### Lattice parameters a of crystals with the antifluorite structure

I used VASP with PBE+D3(BJ) to calculate the lattice parameters a of 8 crystals with the antifluorite structure, and the table lists the results. The mean atomic mass is fixed by the formula of each crystal and is therefore not a calculated result.

| crystal | a (Å) | mean atomic mass (u) |
|---|---|---|
| Al2Au | 5.99 | 83.64 |
| Ga2Au | 6.12 | 112.14 |
| Mg2Si | 6.27 | 25.56 |
| Mg2Ge | 6.33 | 40.41 |
| Na2S | 6.43 | 26.01 |
| Na2Se | 6.70 | 41.65 |
| Mg2Sn | 6.72 | 55.77 |
| Rb2S | 7.71 | 67.67 |

Of the crystals in the table, Rb2S has the largest lattice parameter a (7.71 Å) and Al2Au the smallest (5.99 Å). In this table, the mean atomic mass and the lattice parameter a show no clear relation to each other. Each step down the group in Mg2Si 6.27 Å, Mg2Ge 6.33 Å, Mg2Sn 6.72 Å brings an increase in lattice parameter a.